### Films with (11-20) faces compared by work function, surface energy and density of states near the Fermi level

For 12 films with (11-20) faces, the work function, surface energy and density of states near the Fermi level were calculated in GPAW 26.7.0 at the PBEsol level and are listed below.

```
crystal,crystal structure,film,work function (eV),surface energy (J/m²),DOS within 0.2 eV of the Fermi level (states/eV per atom)
ZnSnN2(11-20),P-6m2,7.3 Å,4.5,1.046,0.252
BiSb3(11-20),R3m,4.4 Å,4.4,0.333,0.288
Si3GeC2(11-20),P3m1,4.9 Å,4.5,1.112,0.303
Si2GeC(11-20),R3m,10.0 Å,4.5,0.552,0.319
Ge3Sn2C(11-20),P3m1,5.9 Å,4.4,0.560,0.388
MgBi(11-20),WC type,7.3 Å,4.0,0.380,0.395
Zr2CN(11-20),R-3m,4.9 Å,3.4,3.378,0.413
Al4CuPt(11-20),R-3m,6.2 Å,4.6,1.485,0.422
PtTe2(11-20),CdI2 type,8.1 Å,4.9,0.888,0.641
TiN(11-20),WC type,10.1 Å,3.8,2.574,0.663
MoP(11-20),WC type,11.2 Å,4.6,2.708,0.736
NbVC(11-20),P3m1,4.5 Å,3.6,3.387,0.890
```

Of all entries, NbVC(11-20) has the highest surface energy at 3.387 J/m², while BiSb3(11-20) has the lowest at 0.333 J/m². By and large, density of states near the Fermi level increases along with surface energy across these crystals. One exception: ZnSnN2(11-20) has the higher surface energy (1.046 J/m² against 0.380 J/m² for MgBi(11-20)), yet its density of states near the Fermi level (0.252 states/eV per atom) is lower than that of MgBi(11-20) (0.395 states/eV per atom). With a surface energy of 3.378 J/m² for Zr2CN(11-20) and 3.387 J/m² for NbVC(11-20), the two are close in surface energy. Their densities of states near the Fermi level, 0.413 states/eV per atom and 0.890 states/eV per atom, are not.